In this exercise we examine 11 films that contain magnesium. The table reports their surface energy and mean nearest-neighbour distance, each calculated with SevenNet-l3i5+D3(BJ) as implemented in SevenNet 0.13.0.

```
crystal          crystal structure    film  surface energy (J/m²)  mean nearest-neighbour distance (Å)
Mg2ZnHgSe4(010)                 Cm   6.3 Å                   0.51                                 2.50
Mg3Se2S(100)                 I-4m2   6.2 Å                   0.75                                 2.45
MgCdSeS(11-20)                 R3m   6.3 Å                   0.64                                 2.45
MgZnSe2(11-20)                 R3m   6.1 Å                   0.66                                 2.44
MgPbO2(100)                 P4/nmm   4.8 Å                   1.22                                 2.06
MgZnF4(100)                   Cmmm   6.7 Å                   0.61                                 1.98
MgZn2O3(010)                  Imm2  14.7 Å                   1.21                                 1.95
MgZnO2(11-20)                 P3m1   9.8 Å                   1.43                                 1.94
MgZn3O4(010)                    Cm   6.5 Å                   1.30                                 1.93
MgGeO3(100)                   C2/m  21.3 Å                   1.02                                 1.87
MgTi2O5(001)                  Cmcm   4.9 Å                   1.44                                 1.82
```

The highest surface energy in the table belongs to MgTi2O5(001) (1.44 J/m²), the lowest to Mg2ZnHgSe4(010) (0.51 J/m²). A larger mean nearest-neighbour distance is generally accompanied by a lower surface energy in this table.

The tendency does not hold in every case. Compare Mg3Se2S(100) and MgZnF4(100): the former has the larger mean nearest-neighbour distance (2.45 Å against 1.98 Å), but its surface energy is higher (0.75 J/m² against 0.61 J/m²). Grouping the table, we obtain a mean surface energy of 1.27 J/m² for the 6 crystals that contain oxygen and of 0.63 J/m² for all others.